**Films with (100) faces and their work function, mean nearest-neighbour distance and density of states near the Fermi level**

Below you'll find the work function, mean nearest-neighbour distance and density of states near the Fermi level of 7 films with (100) faces. Everything was calculated in SIESTA at the PBE level.

| crystal | crystal structure | film | work function (eV) | mean nearest-neighbour distance (Å) | DOS within 0.2 eV of the Fermi level (states/eV per atom) |
|---|---|---|---|---|---|
| BaNiCuAs2(100) | I-4m2 | 6.3 Å | 3.3 | 2.5534 | 0.843 |
| Ti2Ga3Ge3(100) | – | 8 Å, Ge at the surface | 4.1 | 2.6983 | 0.533 |
| TaVN2(100) | Imm2 | 4.3 Å | 3.6 | 2.0348 | 1.089 |
| NiIrGe2(100) | Pmn2_1 | 5.4 Å | 4.5 | 2.4203 | 0.528 |
| ZrCo2Si2(100) | I4/mmm | 9.3 Å | 4.3 | 2.3608 | 0.929 |
| TaNbSe8(100) | P422 | 18.0 Å | 5.2 | 2.6341 | 0.308 |
| W3Mo2(100) | C2/m | 10.6 Å | 3.6 | 2.6825 | 0.714 |

The range of work function runs from 3.3 eV for BaNiCuAs2(100) up to 5.2 eV for TaNbSe8(100). Crystals with a larger work function mostly have a lower density of states near the Fermi level. One exception is ZrCo2Si2(100) against W3Mo2(100): ZrCo2Si2(100) has the larger work function (4.3 eV versus 3.6 eV), but its density of states near the Fermi level is higher, 0.929 states/eV per atom versus 0.714 states/eV per atom.